For 7 crystals of space group P3m1 I have put together the volume per atom and density below. None of these numbers are measured. They come from MACE-MPA-0 calculations run in MACE 0.3.16. Only the mean atomic mass is not a calculated value here. It is taken from the formula of each crystal.

```
crystal     volume per atom (Å³)  mean atomic mass (u)  density (g/cm³)
Ta2VCN2                   10.396                 75.48           12.056
HfTiTaN3                  10.684                 74.89           11.639
CoCu                      11.424                 61.24            8.901
ZnHg2Te2S                 31.470                125.64            6.629
ZrNbC2                    13.875                 52.04            6.228
InB5Sb4As2                19.366                 67.15            5.758
ZnS                       20.223                 48.72            4.000
```

As a rough guide, the crystals whose density is higher are mostly the ones whose volume per atom is smaller. The tendency does not hold for ZnHg2Te2S and InB5Sb4As2. Although ZnHg2Te2S has a higher density (6.629 g/cm³ against 5.758 g/cm³), its volume per atom (31.470 Å³) is larger than that of InB5Sb4As2 (19.366 Å³). The reason ZnHg2Te2S ends up denser than InB5Sb4As2, despite more room per atom, is the mass of its atoms. They average 125.64 u, while those of InB5Sb4As2 average 67.15 u. Density is simply mean atomic mass over volume per atom, and here the mass wins. Whether all of these crystals can be made is not something these calculations show. Some of them exist only on paper.